# Calculated maximum atomic spin moment and gap between filled and empty levels for point defects in crystals that contain phosphorus

Each row is one of 6 point defects in crystals that contain phosphorus. The columns hold the maximum atomic spin moment and gap between filled and empty levels. We calculated them in CP2K with PBE. The structures used here come from an earlier relaxation with PBEsol.

```
crystal     crystal structure                                             defect  max. spin moment of an atom (μB)  gap between filled and empty levels (eV)
GaIn3As2P2               Amm2  As-on-In antisite (site 1 of 2), cell of 32 atoms                             0.000                                      0.00
Cs2Ni3P2I2               Fmm2                                           16.7% Cu                             0.249                                      0.04
TaGaCd2P4                Pmm2                         Ge-doped, cell of 32 atoms                             0.280                                      0.00
Al6AsP5                  P3m1         Al vacancy (site 5 of 6), cell of 35 atoms                             0.450                                      0.00
RuP4                      P-1                         Co-doped, cell of 30 atoms                             0.589                                      0.21
MnP2O6                  P-31m                   O interstitial, cell of 28 atoms                             4.910                                      2.39
```

Crystals with a larger gap between filled and empty levels tend to have a larger maximum atomic spin moment as well. The tendency does not always hold. For Cs2Ni3P2I2 with 16.7% Cu the gap between filled and empty levels is 0.04 eV, for the Al vacancy in Al6AsP5 it is 0.00 eV. The maximum atomic spin moment of Cs2Ni3P2I2 with 16.7% Cu is 0.249 μB, which is smaller than the 0.450 μB of the Al vacancy in Al6AsP5.